Each row is one of 9 films with (11-20) faces. The columns give the band gap, electron affinity and surface energy. These were calculated in VASP with PBE.

| crystal | crystal structure | film | band gap (eV) | electron affinity (eV) | surface energy (J/m²) |
|---|---|---|---|---|---|
| Al2Ga3As3P2(11-20) | R3m | 4.0 Å | 1.833 | 3.66 | 0.52 |
| B2PN(11-20) | P3m1 | 4.3 Å | 0.195 | 5.22 | 0.44 |
| SnPbO2(11-20) | R3m | 7.6 Å | 1.391 | 3.22 | -0.15 |
| Cd3SeS2(11-20) | P3m1 | 6.4 Å | 1.643 | 4.17 | 0.34 |
| ZnAlInO4(11-20) | R3m | 8.2 Å | 1.635 | 4.42 | 1.02 |
| Cd5Te2Se2S(11-20) | R3m | 4.5 Å | 1.949 | 3.71 | 0.17 |
| LiInTe2(11-20) | P3m1 | 4.6 Å | 2.056 | 3.72 | 0.17 |
| Ca2Zn2SeS3(11-20) | P3m1 | 4.2 Å | 2.667 | 2.91 | 0.17 |
| Li2TaNbO6(11-20) | R-3 | 5.2 Å | 3.623 | 3.02 | 0.68 |

The largest value of the band gap is 3.623 eV, for Li2TaNbO6(11-20). The smallest is 0.195 eV, for B2PN(11-20). The band gap and the electron affinity tend to move in opposite directions. A larger band gap mostly goes with a smaller electron affinity. One exception is LiInTe2(11-20). It has a larger band gap than SnPbO2(11-20) (2.056 eV against 1.391 eV), but a larger electron affinity (3.72 eV against 3.22 eV).